**Band gaps of crystals of space group P1**

This table holds calculated band gaps for 10 crystals of space group P1. The method is revTPSS, and the program is VASP. All structures were first relaxed with r2SCAN. The calculations here then started from them. The mean atomic mass is not a calculated result. It follows from the formula.

```json
[
  {"crystal": "Rb2Au2I3Cl3", "band gap (eV)": 0.39, "mean atomic mass (u)": 105.19},
  {"crystal": "ZnCd6HgSe8", "band gap (eV)": 0.61, "mean atomic mass (u)": 98.26},
  {"crystal": "SiGe2Pb", "band gap (eV)": 0.00, "mean atomic mass (u)": 95.14},
  {"crystal": "Zn4SiGeSn2N8", "band gap (eV)": 1.16, "mean atomic mass (u)": 44.48},
  {"crystal": "Si2GeC", "band gap (eV)": 0.00, "mean atomic mass (u)": 35.20},
  {"crystal": "Si6Ge3Sn3N16", "band gap (eV)": 2.71, "mean atomic mass (u)": 34.52},
  {"crystal": "Si3GeSeN4O", "band gap (eV)": 3.89, "mean atomic mass (u)": 30.79},
  {"crystal": "MgZn3Si2Ge2O12", "band gap (eV)": 3.05, "mean atomic mass (u)": 30.69},
  {"crystal": "Zn4AsPH2O10", "band gap (eV)": 2.98, "mean atomic mass (u)": 29.41},
  {"crystal": "Mg3ZnSi2Ge2O12", "band gap (eV)": 3.26, "mean atomic mass (u)": 26.59}
]
```

If we group by whether the crystals contain oxygen, the 4 that do average 3.29 eV in band gap, and the others 0.81 eV. Crystals with a larger band gap mostly have a lower mean atomic mass. Compare ZnCd6HgSe8 and Si2GeC. The band gap of ZnCd6HgSe8 is larger, 0.61 eV against 0.00 eV, but its mean atomic mass is higher: 98.26 u against 35.20 u. Some of these crystals exist only on paper, and calculations like these do not tell whether all of them can be made.